**Crystals that contain aluminium with their computed volume per atom and Fermi velocity**

Here you will find 9 crystals that contain aluminium with their volume per atom and Fermi velocity, each value calculated using r2SCAN as implemented in VASP.

```json
[
  {"crystal": "TaAlN2", "structure": "P-3m1", "volume per atom (Å³)": 9.6, "mean Fermi velocity (×10⁵ m/s)": 5.4},
  {"crystal": "NbAl", "structure": "P4/mmm", "volume per atom (Å³)": 16.7, "mean Fermi velocity (×10⁵ m/s)": 6.1},
  {"crystal": "AlNi", "structure": "Cmcm", "volume per atom (Å³)": 12.2, "mean Fermi velocity (×10⁵ m/s)": 6.3},
  {"crystal": "AlP", "structure": "rock salt", "volume per atom (Å³)": 16.0, "mean Fermi velocity (×10⁵ m/s)": 6.4},
  {"crystal": "TiAlN2", "structure": "P4/mmm", "volume per atom (Å³)": 9.0, "mean Fermi velocity (×10⁵ m/s)": 6.6},
  {"crystal": "TaAlSiC", "structure": "R3m", "volume per atom (Å³)": 13.1, "mean Fermi velocity (×10⁵ m/s)": 6.8},
  {"crystal": "Al2NiCu", "structure": "P4mm", "volume per atom (Å³)": 12.7, "mean Fermi velocity (×10⁵ m/s)": 6.8},
  {"crystal": "AlSb", "structure": "Pmmn", "volume per atom (Å³)": 23.5, "mean Fermi velocity (×10⁵ m/s)": 7.2},
  {"crystal": "AlCu3", "structure": "Pmmm", "volume per atom (Å³)": 12.2, "mean Fermi velocity (×10⁵ m/s)": 10.6}
]
```

The volume per atom spans a range from 9.0 Å³ for TiAlN2 up to 23.5 Å³ for AlSb, which mark the smallest and largest values in the set. Knowing the Fermi velocity of a crystal here tells you little about its volume per atom, because the two do not track each other in any clear way.